### Table of mean nearest-neighbour distance and density of states near the Fermi level for sheets that contain tantalum

The table holds calculated mean nearest-neighbour distance and density of states near the Fermi level. It covers 7 sheets that contain tantalum. The method is PBEsol, and the program is VASP 6.6.1.

| crystal | mean nearest-neighbour distance (Å) | DOS within 0.2 eV of the Fermi level (states/eV per atom) |
|---|---|---|
| TaNbTe4 | 2.7742 | 0.96 |
| TaMoTe4 | 2.7286 | 0.73 |
| Ta2Te3S | 2.6010 | 0.69 |
| TaPtTe2Se2 | 2.5829 | 0.57 |
| Ta2Nb2Se7O | 2.4077 | 0.46 |
| TaPbSe2S2 | 2.5281 | 0.42 |
| Ta2PdSe2S4 | 2.4203 | 0.16 |

Where the density of states near the Fermi level is higher, the mean nearest-neighbour distance is usually larger too. Ta2Nb2Se7O and TaPbSe2S2 are one exception to this. The density of states near the Fermi level of Ta2Nb2Se7O is higher (0.46 states/eV per atom against 0.42 states/eV per atom). Its mean nearest-neighbour distance is smaller (2.4077 Å against 2.5281 Å). The density of states near the Fermi level ranges from 0.16 states/eV per atom for Ta2PdSe2S4 to 0.96 states/eV per atom for TaNbTe4. The mean density of states near the Fermi level is 0.40 states/eV per atom for the 4 crystals that contain selenium. For the remaining crystals it is 0.79 states/eV per atom.